Listed here are 15 crystals of space group P3m1 together with their mean nearest-neighbour distances. The values were computed with LDA in CP2K 2026.2. The mean atomic mass requires no calculation of the kind described here. It is fixed by the formula.

| crystal | mean nearest-neighbour distance (Å) | mean atomic mass (u) |
|---|---|---|
| Hg3Se2S | 2.5866 | 132 |
| Ag4I3Cl | 2.7426 | 106 |
| GaIn3Se4 | 2.5828 | 91 |
| AlGa2Sb3 | 2.6256 | 89 |
| In3As2P | 2.5732 | 88 |
| Ga2InBiN2 | 2.1220 | 82 |
| Ga3BAs4 | 2.2899 | 65 |
| Al6In2Te2Se3S3 | 2.4937 | 61 |
| KNa5Sb2 | 3.1149 | 50 |
| AlGa3AsN3 | 1.9780 | 44 |
| ScGa2N3 | 1.9597 | 38 |
| Al2GaP3 | 2.3455 | 36 |
| Al3InN4 | 1.8968 | 31 |
| GaAlN2 | 1.8931 | 31 |
| YAl4BN6 | 1.8232 | 24 |

In general, the mean atomic mass is higher where the mean nearest-neighbour distance is larger. One departure from this concerns KNa5Sb2 and GaIn3Se4. Although the mean nearest-neighbour distance of KNa5Sb2 is larger, at 3.1149 Å against 2.5828 Å, its mean atomic mass is lower, at 50 u against 91 u. The largest mean nearest-neighbour distance in the table is that of KNa5Sb2, at 3.1149 Å, and the smallest is that of YAl4BN6, at 1.8232 Å. A nearly equal mean nearest-neighbour distance (2.5866 Å for Hg3Se2S, 2.5732 Å for In3As2P) does not bring an equal mean atomic mass here: the values are 132 u and 88 u.